Crystals of four elements: effective hole mass, effective electron mass and minimum direct gap

For 14 crystals of four elements, effective hole mass, effective electron mass and minimum direct gap were computed at the MS2 level using VASP and are summarized in the table. Input structures were relaxed with PBEsol in a separate step. The mean atomic masses listed are formula-based values, not calculation results.

```
crystal             hole mass (mₑ)  electron mass (mₑ)  mean atomic mass (u)  minimum direct gap (eV)
AlInSbP (P3m1)                 0.2                 0.1                  73.6                     0.48
LiIn2CuSe4 (I-4)               0.3                 0.1                  77.0                     0.75
LiGaTeS (R3m)                  0.3                 0.3                  59.1                     1.91
Sc2GaIn2N5 (Cm)                0.5                 0.2                  45.9                     2.13
AgBi2S3Br (P2_1/m)             0.5                 0.3                 100.3                     1.41
NaIn2AgS4 (C2/m)               0.9                 0.2                  61.1                     1.47
ScAlBi2O6 (R3)                 1.0                 1.1                  58.6                     1.87
MgAg2SiS4 (I-4)                1.2                 0.2                  49.5                     2.36
Sr3HfTiO7 (I4mm)               1.4                 0.7                  50.1                     2.52
Li2NbBiO6 (R-3)                2.0                 0.6                  41.2                     1.97
HfSi2GeO8 (I-4m2)              2.0                 0.4                  36.3                     1.92
BaCu4PbO4 (I-4m2)              2.2                 0.9                  66.3                     1.57
HfSi2SnO8 (I-4m2)              2.3                 0.4                  40.1                     3.34
LaGa2BiO6 (P-3m1)              2.5                 0.5                  58.3                     2.84
```

LaGa2BiO6 has the largest effective hole mass in the table (2.5 mₑ), and AlInSbP has the smallest effective hole mass (0.2 mₑ). The data show a general trend of minimum direct gap rising with effective hole mass. BaCu4PbO4 deviates from this trend: its effective hole mass (2.2 mₑ) exceeds that of Sc2GaIn2N5 (0.5 mₑ), yet its minimum direct gap (1.57 eV) is smaller than that of Sc2GaIn2N5 (2.13 eV).